Films with (110) faces: electron affinity and minimum direct gap

For 6 films with (110) faces, the electron affinity and minimum direct gap were calculated with HSE06 in VASP 6.6.1. The values are given below. The crystal structures had been relaxed beforehand with PBE.

| crystal | crystal structure | film | electron affinity (eV) | minimum direct gap (eV) |
|---|---|---|---|---|
| InSb(110) | zinc blende | 11.7 Å | 3.8 | 1.1 |
| Si(110) | diamond | 17.4 Å, H-capped | 3.5 | 1.5 |
| ZnTe(110) | zinc blende | 6.5 Å | 3.3 | 2.6 |
| CaSe(110) | rock salt | 8.4 Å | 2.2 | 2.9 |
| MgO(110) | – | 10 Å, Mg at the surface | 2.3 | 3.4 |
| C(110) | diamond | 3.8 Å, H-capped | 1.0 | 3.6 |

The minimum direct gap of C(110), 3.6 eV, is the largest minimum direct gap in the table. At the other end stands InSb(110) with 1.1 eV. The minimum direct gap and the electron affinity tend to move in opposite directions. MgO(110) and CaSe(110) run against this. MgO(110) has the larger minimum direct gap (3.4 eV against 2.9 eV), but its electron affinity, 2.3 eV, is larger than the 2.2 eV of CaSe(110).